Table of minimum direct gap and extinction coefficient at 193 nm for crystals of space group Fm-3m

Here are 7 crystals of space group Fm-3m. For each I give the minimum direct gap and extinction coefficient at 193 nm as I calculated them at the PBEsol level with VASP.

```
crystal	minimum direct gap (eV)	extinction coefficient at 193 nm
TiSnBr6	1.3	0.56
TiSnCl6	1.5	0.66
ScTaSn2O6	1.8	2.35
TaInSn2O6	1.9	1.82
Ba2TaAsO6	2.2	1.42
TiSnF6	2.5	0.92
Sr2TaAlO6	3.6	0.61
```

Of all the crystals here, ScTaSn2O6 has the highest extinction coefficient at 193 nm, 2.35, and TiSnBr6 the lowest extinction coefficient at 193 nm, 0.56. There is no pattern I can make out linking extinction coefficient at 193 nm to minimum direct gap for these crystals. When only one element is replaced by the next one down its group, I see the extinction coefficient at 193 nm decrease each time: TiSnF6 0.92, TiSnCl6 0.66, TiSnBr6 0.56.